**Electron affinity, band gap and ionisation energy for a set of films that contain arsenic**

Calculations with HSE06@PBE, carried out in GPAW, provide the electron affinity, band gap and ionisation energy of the 15 films that contain arsenic listed in the table below. The crystal structures used in these calculations had previously been relaxed with PBEsol.

```
crystal           crystal structure    film  electron affinity (eV)  band gap (eV)  ionisation energy (eV)
Ba2CdAs2(100)                Cmc2_1   6.8 Å                    2.57            1.3                   3.819
BaGa2As2(010)                P2_1/c  14.8 Å                    2.40            1.4                   3.824
SrZnCdAs2(11-20)               P3m1   4.3 Å                    3.03            1.7                   4.699
Ga3SbAs2(010)                    Cc   7.1 Å                    3.62            1.5                   5.082
AlGa2As3(010)                    Cm  12.1 Å                    3.85            1.5                   5.392
Al2In2BAs5(010)                  Cm   6.0 Å                    4.61            0.8                   5.425
Al2In3As5(100)                 Imm2   6.3 Å                    4.51            1.0                   5.488
GaAlAs2(11-20)                 P3m1  10.0 Å                    3.74            1.9                   5.649
GaAs(11-20)                wurtzite   6.0 Å                    4.24            1.4                   5.677
Al5InAs3P3(010)                  Cm  12.0 Å                    4.08            1.7                   5.795
Al2Ga3AsP4(010)                  Cm   7.8 Å                    3.94            1.9                   5.890
Al2GaAs3(100)                 I-4m2   4.0 Å                    3.46            2.5                   5.919
AlInAsP(010)                     Cc   4.1 Å                    3.39            2.6                   5.953
Cd2As2O7(110)                  C2/m  16.4 Å                    4.99            3.5                   8.506
Mg2As2O7(110)                  C2/m  15.3 Å                    3.61            5.4                   9.015
```

The largest band gap in the table belongs to Mg2As2O7(110), at 5.4 eV, while the smallest is that of Al2In2BAs5(010), at 0.8 eV. A tendency can be observed for the band gap to be larger in crystals whose ionisation energy is higher, though not without exceptions. Compared with SrZnCdAs2(11-20), Al2In3As5(100) has the higher ionisation energy (5.488 eV against 4.699 eV) and nevertheless the smaller band gap (1.0 eV against 1.7 eV), contrary to the tendency.